Ionisation energy, electron affinity and minimum direct gap across films with (001) faces

The table lists ionisation energy, electron affinity and minimum direct gap for 16 films with (001) faces. All values were calculated with HSE06@PBE in GPAW. The atomic positions and cells were first relaxed with PBEsol.

\begin{tabular}{lrrrrr}
\hline
crystal & crystal structure & film & ionisation energy (eV) & electron affinity (eV) & minimum direct gap (eV) \\
\hline
PbSe(001) & – & 9 Å, Pb at the surface & 4.6 & 3.5 & 1.132 \\
Ba2ZrO4(001) & I4/mmm & 13.4 Å & 5.0 & 0.8 & 4.344 \\
Na3PS3O(001) & – & 14 Å, O at the surface & 5.6 & 2.3 & 3.346 \\
InSe(001) & Pnnm & 10.3 Å & 5.8 & 4.7 & 1.254 \\
MgZr2O5(001) & Cmcm & 10.4 Å & 6.6 & 1.3 & 5.435 \\
PbGeO3(001) & C2/m & 6.7 Å & 6.7 & 3.8 & 3.020 \\
RbCl(001) & rock salt & 16.3 Å & 7.1 & 1.0 & 6.091 \\
ZrO2(001) & I4\_1/amd & 8.0 Å & 7.1 & 1.9 & 5.413 \\
Sr2Ca3Cl10(001) & – & 10 Å, Sr at the surface & 7.2 & 1.3 & 5.973 \\
HfO2(001) & P4\_2/mnm & 9.6 Å & 7.3 & 1.7 & 5.600 \\
RbF(001) & rock salt & 14.0 Å & 7.5 & 0.6 & 6.883 \\
NaCl(001) & rock salt & 8.4 Å & 7.7 & 1.4 & 6.347 \\
KF(001) & rock salt & 15.9 Å & 7.8 & 0.6 & 7.185 \\
AlGaO3(001) & C2/m & 11.1 Å & 8.0 & 4.3 & 3.686 \\
NaClO4(001) & Cmcm & 14.2 Å & 9.0 & 1.4 & 8.001 \\
Al2SiO5(001) & Cmcm & 13.6 Å & 9.2 & 2.3 & 6.890 \\
\hline
\end{tabular}

The minimum direct gap ranges from 1.132 eV for PbSe(001) to 8.001 eV for NaClO4(001). Compare minimum direct gap and ionisation energy. In most cases, the crystal with the larger minimum direct gap also has the higher ionisation energy.

RbCl(001) and AlGaO3(001) are one exception. The minimum direct gap of RbCl(001) is larger (6.091 eV against 3.686 eV). But its ionisation energy is lower (7.1 eV against 8.0 eV). Split the table in two. The 4 crystals that contain chlorine have a mean minimum direct gap of 6.603 eV. The rest have a mean of 4.516 eV.